## Calculated density of states near the Fermi level and work function of films with (010) faces

This table covers 10 films with (010) faces. The density of states near the Fermi level and work function shown for each were calculated with PBEsol, with PySCF as the code. The crystal structures used here had been relaxed beforehand with PBE.

```
crystal	crystal structure	film	DOS within 0.2 eV of the Fermi level (states/eV per atom)	work function (eV)
BaSb2(010)	C2/m	12.9 Å	0.510	3.48
Bi3Sb(010)	Cm	6.8 Å	0.268	4.08
Cu2Au2Sn3Pb(010)	–	11 Å, Pb at the surface	0.542	4.13
CuAuSn2(010)	–	11 Å, Sn at the surface	0.532	4.44
W3Si4Ge2(010)	Fmm2	13.9 Å	0.537	4.48
WMoSi4(010)	Cmmm	3.9 Å	1.100	4.63
Cu2Au2SiSn3(010)	–	11 Å, Si at the surface	0.474	4.80
NbW(010)	Cmme	6.9 Å	0.985	4.97
RuReW2(010)	–	9 Å, Ru at the surface	1.285	5.20
ReW(010)	–	9 Å, Re at the surface	1.066	5.23
```

The work function and the density of states near the Fermi level mostly move together here. A crystal with a larger work function usually also has a higher density of states near the Fermi level. The trend does not hold for Cu2Au2SiSn3(010) and Cu2Au2Sn3Pb(010). The work function is 4.80 eV for Cu2Au2SiSn3(010) and 4.13 eV for Cu2Au2Sn3Pb(010), while the density of states near the Fermi level is 0.474 states/eV per atom for Cu2Au2SiSn3(010), which is lower than the 0.542 states/eV per atom of Cu2Au2Sn3Pb(010).

The 5 crystals that contain tungsten have a mean work function of 4.90 eV, compared with 4.19 eV for the others. Looking at the work function, ReW(010) comes out on top with 5.23 eV, and BaSb2(010) comes last with 3.48 eV.